**Results for crystals of space group P4/mmm: mean nearest-neighbour distance, bulk modulus and density**

Calculations with PBEsol in VASP give the mean nearest-neighbour distance, bulk modulus and density of 11 crystals of space group P4/mmm, collected in the table.

| crystal | mean nearest-neighbour distance (Å) | bulk modulus (GPa) | density (g/cm³) |
|---|---|---|---|
| TiRu6Mo | 2.68 | 298.2 | 11.3 |
| ZrHfN2 | 2.26 | 280.6 | 10.7 |
| MoSiN2 | 2.12 | 264.1 | 6.5 |
| Co2NiSi3 | 2.39 | 223.4 | 6.8 |
| InNi2Au | 2.67 | 169.9 | 12.6 |
| SnPbF4 | 2.52 | 78.3 | 6.7 |
| Ba2CaBiN | 2.83 | 43.9 | 5.9 |
| Li5GaTeN2 | 2.10 | 40.2 | 3.1 |
| Li2BrCl | 2.62 | 31.8 | 3.0 |
| Tl3I2Br | 3.50 | 24.2 | 7.8 |
| CsKH2 | 3.00 | 12.0 | 2.7 |

In most cases, the bulk modulus is higher where the density is higher. The trend does not hold for Tl3I2Br and MoSiN2. Although the density of Tl3I2Br is higher (7.8 g/cm³ versus 6.5 g/cm³), its bulk modulus, 24.2 GPa, is lower than that of MoSiN2, 264.1 GPa. Co2NiSi3 and SnPbF4 have nearly the same density (6.8 g/cm³ and 6.7 g/cm³) but clearly different bulk moduli (223.4 GPa and 78.3 GPa). With 12.6 g/cm³, InNi2Au shows the highest density. CsKH2 shows the lowest, with 2.7 g/cm³.